Calculated mean nearest-neighbour distance, surface energy and work function for films that contain hafnium

The table lists the mean nearest-neighbour distance, surface energy and work function of 7 films that contain hafnium, calculated with PBEsol in the unnamed plane-wave code.

```
crystal           crystal structure    film  mean nearest-neighbour distance (Å)  surface energy (J/m²)  work function (eV)
Hf2Ti2C3N(11-20)               R-3m   6.3 Å                                2.049                  3.415               3.388
Hf2TiN3(100)                 P2_1/m   5.4 Å                                2.008                  2.951               4.022
HfTiNbN3(11-20)                P3m1   4.6 Å                                2.092                  2.847               3.616
Hf2NbVN4(010)                    Cm   4.7 Å                                2.055                  2.821               3.742
HfN(10-10)                NiAs type  10.8 Å                                2.211                  2.408               3.799
Hf2Ta3(001)                    C2/m  11.6 Å                                2.762                  2.297               3.456
HfCu2P2(0001)                 P-3m1  18.2 Å                                2.322                  0.770               4.564
```

Values of the surface energy lie between 0.770 J/m², for HfCu2P2(0001), and 3.415 J/m², for Hf2Ti2C3N(11-20). Where the surface energy is higher, the mean nearest-neighbour distance is usually smaller. The trend does not hold for Hf2Ti2C3N(11-20) and Hf2TiN3(100). Although the surface energy of Hf2Ti2C3N(11-20) is higher (3.415 J/m² compared with 2.951 J/m²), its mean nearest-neighbour distance is larger, at 2.049 Å against 2.008 Å.